Here we look at 11 crystals of space group P4/nmm that contain oxygen. For each one, the table gives the elastic constant C33 and elastic constant C13, calculated with SevenNet-0 using SevenNet.

| crystal | C33 (GPa) | C13 (GPa) |
|---|---|---|
| TaAsO5 | 156.28 | 74.3 |
| BaSrHfTiO6 | 302.17 | 91.5 |
| ZrSeO | 148.16 | 117.7 |
| LaCrPO | 96.19 | 41.2 |
| LaSnO | 79.57 | 38.1 |
| LaPbO | 57.35 | 36.7 |
| WO3 | 248.48 | 104.7 |
| MoO3 | 51.76 | 50.3 |
| LiPd2AsO4 | 50.53 | 31.9 |
| BaCuOF | 143.32 | 58.5 |
| BaSrHfSnO6 | 290.95 | 84.3 |

Of all the crystals in the table, BaSrHfTiO6 has the highest elastic constant C33, at 302.17 GPa, and LiPd2AsO4 has the lowest elastic constant C33, at 50.53 GPa. Comparing any two crystals in the table, the one with the higher elastic constant C13 will usually have the higher elastic constant C33 too. This is a general pattern rather than a rule without exceptions. One exception is given by ZrSeO and BaSrHfSnO6, with values of elastic constant C13 of 117.7 GPa and 84.3 GPa and values of elastic constant C33 of 148.16 GPa and 290.95 GPa. Here the crystal with the higher elastic constant C13, ZrSeO, has the lower elastic constant C33. Calculations like these cannot show whether all of the crystals can be made, and some of them have so far existed only on paper.